**Calculated effective electron mass and minimum direct gap of crystals of four elements**

The following 9 crystals of four elements are shown with effective electron mass and minimum direct gap. The calculations used PBEsol and were run in Quantum ESPRESSO 7.5. The mean atomic mass comes from the chemical formula, not from the calculations.

| crystal | mean atomic mass (u) | electron mass (mₑ) | minimum direct gap (eV) |
|---|---|---|---|
| AlInTeC (R3m) | 70.35 | 0.089 | 0.55 |
| Mg2CdHgTe4 (Cm) | 109.00 | 0.097 | 0.93 |
| CaCdAsI (Pmm2) | 88.58 | 0.212 | 1.39 |
| CsKMgTe2 (P-4m2) | 90.30 | 0.252 | 1.54 |
| ScZr2CuO6 (I-42m) | 38.69 | 0.452 | 0.97 |
| RbLiTa2O6 (R32) | 55.03 | 0.463 | 2.35 |
| Ca2Mg2OF6 (Pmmn) | 23.52 | 0.507 | 4.65 |
| ScIn3Cu4O8 (P2/m) | 48.22 | 0.524 | 0.70 |
| LiTaGeO5 (C2/c) | 42.56 | 1.048 | 3.85 |

Where the effective electron mass is larger, the mean atomic mass is mostly lower. One exception is CsKMgTe2 against AlInTeC. CsKMgTe2 has the larger effective electron mass (0.252 mₑ against 0.089 mₑ), but its mean atomic mass is higher: 90.30 u against 70.35 u.

ScIn3Cu4O8 and ScZr2CuO6 break the tendency too. ScIn3Cu4O8 has the larger effective electron mass, 0.524 mₑ against 0.452 mₑ. Yet its mean atomic mass is higher: 48.22 u against 38.69 u. Averaged over the 5 crystals that contain oxygen, the effective electron mass is 0.599 mₑ. For the others it is 0.163 mₑ.